**Calculated bulk modulus and volume per atom of crystals that contain zirconium**

Collected here are the bulk modulus and volume per atom of 8 crystals that contain zirconium, as obtained from PBE+D3(BJ) calculations in GPAW.

```
crystal,bulk modulus (GPa),volume per atom (Å³)
ZrPI (P3m1),33,26.3
ZrTiCl8 (P2),13,25.9
ZrHf2Se6 (P-31m),37,24.2
ZrPCl (P3m1),33,22.8
Zr2SeS3 (P3m1),40,22.3
ZrSnS4 (P-3m1),39,22.0
ZrPtS4 (P2/m),42,19.6
ZrSiS (P4/nmm),141,16.5
```

At one end of the range lies ZrPI, with a volume per atom of 26.3 Å³. At the other lies ZrSiS, with 16.5 Å³. In most cases, a crystal with a larger volume per atom has a lower bulk modulus. ZrPI and ZrTiCl8 run against this tendency: the volume per atom of ZrPI is larger (26.3 Å³ against 25.9 Å³), yet its bulk modulus is higher (33 GPa against 13 GPa). Averaged over the 4 crystals that contain sulfur, the volume per atom is 20.1 Å³. For the remaining crystals the mean is 24.8 Å³.